**Table of substitution energy, distance to the site's neighbours and change in volume per atom for point defects in crystals that contain niobium**

Listed here are the substitution energy, distance to the site's neighbours and change in volume per atom of 10 point defects in crystals that contain niobium, each value calculated with PET-OMAD-S in UPET.

| crystal | crystal structure | defect | substitution energy (eV) | mean distance to neighbours (Å) | change in volume (%) |
|---|---|---|---|---|---|
| NbSi3C4 | P3m1 | B-doped, cell of 32 atoms | 1.15 | 2.061 | 0.691 |
| Nb4Al2CN | P-3m1 | Ta-doped, cell of 32 atoms | −0.06 | 2.150 | −0.077 |
| NbWMoC3 | P3m1 | N-doped, cell of 24 atoms | −1.76 | 2.210 | −0.465 |
| TaNbC2 | P-6m2 | Mo-doped, cell of 36 atoms | −0.09 | 2.216 | −0.615 |
| TaNb2N3 | Amm2 | Hf-doped, cell of 30 atoms | −0.57 | 2.238 | 0.580 |
| TaNbN2 | Pmma | Zr-doped, cell of 32 atoms | −1.20 | 2.239 | 0.649 |
| Ta2NbN3 | R32 | Hf-doped, cell of 24 atoms | −0.62 | 2.246 | 0.742 |
| NbMoB4 | P6/mmm | Hf-doped, cell of 24 atoms | −0.88 | 2.434 | 0.813 |
| Nb2PC | P6_3/mmc | S-doped, cell of 32 atoms | −0.21 | 2.583 | 0.056 |
| NbSnS2 | P6_3/mmc | Al-doped, cell of 32 atoms | 0.37 | 2.624 | −1.562 |

In these data the substitution energy shows no clear dependence on the distance to the site's neighbours. Of the crystals listed, Al-doped NbSnS2 has the largest distance to the site's neighbours (2.624 Å) and B-doped NbSi3C4 the smallest distance to the site's neighbours (2.061 Å). All defects are treated as neutral. Their energies refer to exchange of atoms with the pure elements.